Calculated lattice parameter a and density of states near the Fermi level of crystals with the Heusler structure

The following table gives lattice parameter a and density of states near the Fermi level for 12 crystals with the Heusler structure. The values were obtained with MS2, as implemented in VASP 6.6.1.

| crystal | a (Å) | DOS within 0.2 eV of the Fermi level (states/eV per atom) |
|---|---|---|
| V2RuRe | 5.986 | 0.97 |
| LiY2Ru | 6.929 | 0.65 |
| Ta2RuRe | 6.308 | 0.62 |
| In2NiSn | 6.904 | 0.51 |
| LiIn2Ru | 6.428 | 0.49 |
| ScPt2Sn | 6.533 | 0.49 |
| LiRuPb2 | 6.698 | 0.46 |
| ScInPt2 | 6.519 | 0.43 |
| LiGa2Ru | 5.969 | 0.41 |
| ZrCdCu2 | 6.312 | 0.34 |
| Li2MgIn | 6.651 | 0.30 |
| Li2MgSn | 6.627 | 0.22 |

The density of states near the Fermi level ranges from 0.22 states/eV per atom for Li2MgSn to 0.97 states/eV per atom for V2RuRe. In this table, the lattice parameter a and the density of states near the Fermi level show no clear relation. Of the crystals in the table, 6 contain ruthenium. Their mean density of states near the Fermi level is 0.60 states/eV per atom, while the others average 0.38 states/eV per atom.